This table reports the volume per atom, density and density of states near the Fermi level of 10 crystals that contain niobium, calculated with r2SCAN using the unnamed plane-wave code. The column of mean atomic masses is derived from the formulas rather than computed.

```
crystal,volume per atom (Å³),density (g/cm³),mean atomic mass (u),DOS within 0.2 eV of the Fermi level (states/eV per atom)
Nb3Au (Cmmm),17.7,11.15,118.92,0.696
TaNbAsP (Imm2),16.6,9.47,94.94,0.133
Ta2NbSi2Ge4 (C222),15.5,9.52,89.06,0.357
NbAlCu2 (P4/mmm),13.8,7.43,61.75,0.582
BaSrNb2O6 (P4/mmm),13.5,6.25,50.68,0.255
SrTaNb2O6 (Amm2),12.7,7.17,55.04,0.253
NbWO4 (Cmmm),11.4,8.27,56.79,0.478
Ta2Nb2CN3 (P3m1),11.0,11.32,75.22,0.488
TaNbN2 (Pmm2),10.8,11.58,75.47,0.039
Ti2Nb3N5 (R-3m),10.2,7.22,44.45,0.434
```

In most cases, a higher mean atomic mass goes together with a higher density. This does not hold for TaNbAsP compared with Ta2Nb2CN3. With a higher mean atomic mass, 94.94 u versus 75.22 u, TaNbAsP nonetheless has a lower density, 9.47 g/cm³ versus 11.32 g/cm³. For TaNbAsP the mean atomic mass is higher than for Ta2Nb2CN3, yet the density is lower. This follows from the volumes per atom, 16.6 Å³ for TaNbAsP and 11.0 Å³ for Ta2Nb2CN3: the extra room taken up by each atom of TaNbAsP outweighs its greater mass. Across the table, the density ranges from 6.25 g/cm³ for BaSrNb2O6 to 11.58 g/cm³ for TaNbN2. A mean density of 7.23 g/cm³ is found for the 3 entries that contain oxygen, while the remaining entries give 9.67 g/cm³.